The table below collects the net spin moment per atom outside the frozen 4f shells and volume per atom for 9 crystals of four elements. Every value comes from a PBE+U calculation carried out in VASP.

| crystal | net moment per atom, without frozen 4f (μB) | volume per atom (Å³) |
|---|---|---|
| Gd2Ho2B2C3 (Pbam) | 1.598 | 17.1 |
| EuDy3Pd4Ge4 (Pmmn) | 0.589 | 20.2 |
| Ba2SmFe3O7 (Fmm2) | 0.000 | 14.5 |
| EuTmIr2Ge4 (Immm) | 0.884 | 19.9 |
| LiHoMn2F8 (I422) | 0.000 | 12.2 |
| Sr2SmFe3O8 (P4/mmm) | 0.000 | 13.1 |
| KNdV3O8 (R-3) | 0.231 | 14.3 |
| CaPrCrO4 (Cmc2_1) | 0.000 | 13.1 |
| Nd2CrSbO6 (I4mm) | 0.300 | 15.1 |

Of all entries, EuDy3Pd4Ge4 has the largest volume per atom, at 20.2 Å³, while LiHoMn2F8 has the smallest volume per atom, at 12.2 Å³. As a rule, though not without exceptions, the crystals whose volume per atom is larger are also those whose net spin moment per atom outside the frozen 4f shells is larger.

One departure from this trend is EuDy3Pd4Ge4: its volume per atom of 20.2 Å³ is larger than that of Gd2Ho2B2C3 (17.1 Å³), yet its net spin moment per atom outside the frozen 4f shells, 0.589 μB, is smaller than the 1.598 μB of Gd2Ho2B2C3. For the 5 crystals that contain oxygen, the mean volume per atom comes to 14.0 Å³, against 17.4 Å³ for the other entries.

It should be kept in mind that calculations like these cannot tell whether all of the crystals can be made, and some of them have so far existed only on paper.